## Mean nearest-neighbour distance and density of crystals of four elements

For 9 crystals of four elements, mean nearest-neighbour distance and density were calculated with PBEsol using the unnamed plane-wave code. The results are tabulated below.

| crystal | mean nearest-neighbour distance (Å) | density (g/cm³) |
|---|---|---|
| Sc2AlGa2N5 (I-4m2) | 1.9762 | 4.41 |
| LuScGe2O7 (C2) | 1.8249 | 5.60 |
| Ca2LiOsO6 (Fm-3m) | 2.0373 | 5.63 |
| ZnBiAsSe (R3m) | 2.5314 | 6.20 |
| FeRuTeC (Pmn2_1) | 2.0372 | 8.40 |
| NbMnGaCo (F-43m) | 2.5431 | 9.07 |
| Hf3Al2MoN2 (P3m1) | 2.3442 | 10.03 |
| ZrTiTa2W2 (Pmma) | 2.7513 | 13.67 |
| NaYAu5Ir5 (Cmm2) | 2.6649 | 15.52 |

The mean nearest-neighbour distance is largest for ZrTiTa2W2, at 2.7513 Å, and smallest for LuScGe2O7, at 1.8249 Å. Where the mean nearest-neighbour distance is larger, the density is mostly higher as well. The trend does not hold for Sc2AlGa2N5 and LuScGe2O7. With 1.9762 Å against 1.8249 Å, the mean nearest-neighbour distance of Sc2AlGa2N5 is larger, while its density, 4.41 g/cm³ against 5.60 g/cm³, is lower.